# Table of minimum direct gap, density and volume per atom for crystals that contain zirconium

For 10 crystals that contain zirconium, the minimum direct gap, density and volume per atom were calculated in SIESTA 5.4.2 with vdW-DF-cx, and the table collects the results.

| crystal | structure | minimum direct gap (eV) | density (g/cm³) | volume per atom (Å³) |
|---|---|---|---|---|
| ZrPtSi | half-Heusler | 1.84 | 9.20 | 18.9 |
| ZrHfO4 | I4_1/a | 4.20 | 8.30 | 11.1 |
| ZrTi2Pb3O9 | P-3m1 | 2.21 | 8.17 | 12.9 |
| ZrHfSe4 | P2_1/m | 0.64 | 7.07 | 22.9 |
| SrZr2PbO6 | P4/mmm | 3.05 | 6.66 | 14.3 |
| ZrSnO4 | P-4m2 | 1.63 | 6.54 | 11.6 |
| ZrSe2 | P4_2/nmc | 0.57 | 5.78 | 23.9 |
| ZrZnCu2Se4 | I-42m | 0.81 | 5.32 | 23.4 |
| ZrS2 | P4_2/nmc | 0.80 | 4.23 | 20.3 |
| ZrCl4 | P2/c | 3.47 | 2.85 | 27.2 |

As a tendency, crystals with a higher density showed a smaller volume per atom. ZrPtSi and ZrSnO4 went against this. ZrPtSi had the higher density, 9.20 g/cm³ against 6.54 g/cm³, but its volume per atom, 18.9 Å³, was larger than the 11.6 Å³ of ZrSnO4. The higher density of ZrPtSi came from its heavier atoms: the mean atomic mass was 104.8 u, compared with 45.7 u for ZrSnO4. This outweighed its larger volume per atom. At the top of the range in volume per atom stood ZrCl4 with 27.2 Å³, and at the bottom ZrHfO4 with 11.1 Å³. Averaged over the 4 crystals that contain oxygen, the volume per atom was 12.5 Å³, compared with 22.8 Å³ for the others.